The table lists the shear modulus, isotopically pure lattice thermal conductivity at 300 K and transverse speed of sound of 12 crystals of two elements, calculated with PET-OMAD-S+D3(BJ) in UPET.

| crystal | shear modulus (GPa) | lattice thermal conductivity at 300 K, single isotopes (W/(m K)) | transverse speed of sound (km/s) |
|---|---|---|---|
| BaCl2 (fluorite) | 8.0 | 3.4 | 1.457 |
| InSb (zinc blende) | 20.5 | 13.8 | 1.866 |
| SrCl2 (fluorite) | 16.2 | 3.5 | 2.214 |
| ZnO (wurtzite) | 36.2 | 47.2 | 2.494 |
| InP (zinc blende) | 31.2 | 59.0 | 2.524 |
| AlSb (zinc blende) | 30.3 | 45.5 | 2.629 |
| GaAs (zinc blende) | 37.9 | 35.3 | 2.635 |
| SrS (rock salt) | 34.5 | 13.2 | 2.984 |
| ZrO2 (P4_2/nmc) | 91.5 | 7.1 | 3.818 |
| GeO2 (rutile) | 127.4 | 48.0 | 4.522 |
| AlN (wurtzite) | 118.8 | 333.4 | 5.991 |
| BP (zinc blende) | 136.8 | 529.9 | 6.669 |

Among these crystals, BP has the highest transverse speed of sound (6.669 km/s) and BaCl2 the lowest transverse speed of sound (1.457 km/s). A higher shear modulus is, for most entries, accompanied by a higher transverse speed of sound. ZnO and AlSb run counter to this tendency. With 36.2 GPa, ZnO has a higher shear modulus than AlSb with 30.3 GPa, but a lower transverse speed of sound: 2.494 km/s compared with 2.629 km/s.